Longitudinal speed of sound and mean nearest-neighbour distance of crystals that contain cadmium

Calculated longitudinal speed of sound and mean nearest-neighbour distance for 16 crystals that contain cadmium. Method: PET-OMAD-S. Code: UPET 0.3.1.

```
crystal              structure  longitudinal speed of sound (km/s)  mean nearest-neighbour distance (Å)
Zn3CdTeSe2S                 Cm                                4.07                               2.4376
CdHg3S4                     Cm                                3.34                               2.5339
Mg2ZnCd2Te5                R3m                                3.37                               2.7442
RbCdCl3       cubic perovskite                                3.90                               2.8011
Cd2HgSeS2                 P3m1                                3.56                               2.5457
CdSnP2                   I-42d                                4.56                               2.5273
CdHg5Te6                  P31m                                2.64                               2.8182
MgZn2CdTe4                  Pm                                3.48                               2.6764
Zn3CdSe4                  P3m1                                4.03                               2.4618
Cd3HgSe4                 P-43m                                3.37                               2.6367
Zn3CdP8                   C222                                5.00                               2.2851
Cd4HgTe3Se2               Imm2                                3.18                               2.7297
Cd2AsP3                     C2                                4.08                               2.3487
CdHg3Te4                 P-43m                                2.64                               2.8192
ZnCd2HgSe2S2              P3m1                                3.70                               2.4786
Cd5SeS4                     Cm                                3.98                               2.5330
```

Most crystals here follow one pattern. The higher the longitudinal speed of sound, the smaller the mean nearest-neighbour distance. A few break it. Compare RbCdCl3 and CdHg3S4. RbCdCl3 has the higher longitudinal speed of sound, 3.90 km/s against 3.34 km/s. But its mean nearest-neighbour distance is larger, 2.8011 Å against 2.5339 Å. Average longitudinal speed of sound: 4.55 km/s over the 3 crystals that contain phosphorus, 3.48 km/s over all others.